For 11 crystals that contain zinc, the elastic constant C33, lattice thermal conductivity at 300 K and Poisson's ratio were calculated with PBEsol using GPAW 26.7.0. The values are given below.

| crystal | structure | C33 (GPa) | lattice thermal conductivity at 300 K (W/(m K)) | Poisson's ratio |
|---|---|---|---|---|
| ZnHgS2 | P-4m2 | 90 | 3.73 | 0.35 |
| ZnF2 | rutile | 200 | 7.71 | 0.36 |
| Zn2TeS | P3m1 | 122 | 9.88 | 0.31 |
| ZnCdSeS | P3m1 | 118 | 10.02 | 0.34 |
| ZnSiN2 | R-3m | 502 | 12.79 | 0.28 |
| Zn2TeSe | P-4m2 | 79 | 12.94 | 0.30 |
| CdZnS2 | P-4m2 | 93 | 14.53 | 0.34 |
| ZnSe | wurtzite | 125 | 16.63 | 0.31 |
| Zn2SeS | P-4m2 | 98 | 19.61 | 0.31 |
| ZnBeTeSe | P3m1 | 138 | 21.81 | 0.27 |
| ZnO | wurtzite | 216 | 49.49 | 0.37 |

Within this table, elastic constant C33 cannot be predicted from lattice thermal conductivity at 300 K in any evident way. The highest lattice thermal conductivity at 300 K in the table is found for ZnO (49.49 W/(m K)), and the lowest lattice thermal conductivity at 300 K for ZnHgS2 (3.73 W/(m K)). A pair with nearly identical lattice thermal conductivity at 300 K is ZnSiN2 and Zn2TeSe, at 12.79 W/(m K) and 12.94 W/(m K). Their values of elastic constant C33, 502 GPa and 79 GPa, are quite different.